### Mean nearest-neighbour distance, ionisation energy and band gap of films that contain gallium

Each row holds one of 13 films that contain gallium, with its mean nearest-neighbour distance, ionisation energy and band gap as calculated by r2SCAN in the unnamed plane-wave code.

\begin{tabular}{lrrrrr}
\hline
crystal & crystal structure & film & mean nearest-neighbour distance (Å) & ionisation energy (eV) & band gap (eV) \\
\hline
AlGa2SbP2(010) & – & 12 Å, Sb at the surface & 2.38 & 4.616 & 0.490 \\
GaInBiAs(11-20) & R3m & 8.8 Å & 2.56 & 4.631 & 0.816 \\
ScGaN2(10-10) & R-3m & 3.6 Å & 1.96 & 4.358 & 1.077 \\
ScGaCu2O4(11-20) & P-3m1 & 7.7 Å & 1.87 & 4.322 & 1.224 \\
GaInAs2(11-20) & P3m1 & 10.4 Å & 2.50 & 5.253 & 1.282 \\
Ga2In3As5(100) & Imm2 & 8.4 Å & 2.51 & 5.193 & 1.344 \\
GaIn2AsP2(010) & Cc & 12.3 Å & 2.43 & 5.378 & 1.379 \\
Y2ScGaN4(010) & Cm & 6.5 Å & 2.01 & 3.270 & 1.494 \\
Ga2BSbAs2(11-20) & P3m1 & 3.9 Å & 2.23 & 5.355 & 1.559 \\
GaAlN2(100) & P-4m2 & 7.9 Å & 1.87 & 5.691 & 2.254 \\
SrAlGaSe4(101) & P4/nbm & 9.6 Å & 2.45 & 5.960 & 2.410 \\
GaBiO3(001) & Pcca & 5.0 Å & 2.03 & 5.259 & 2.685 \\
TaGaO4(010) & P2/c & 11.2 Å & 1.90 & 7.856 & 3.712 \\
\hline
\end{tabular}

At 3.712 eV, the band gap of TaGaO4(010) is the largest in the table. AlGa2SbP2(010) sits at the other end with 0.490 eV. Crystals with a larger band gap mostly have a higher ionisation energy as well. Y2ScGaN4(010) and GaInBiAs(11-20) run against this tendency: Y2ScGaN4(010) has the larger band gap (1.494 eV against 0.816 eV), yet its ionisation energy is lower (3.270 eV against 4.631 eV).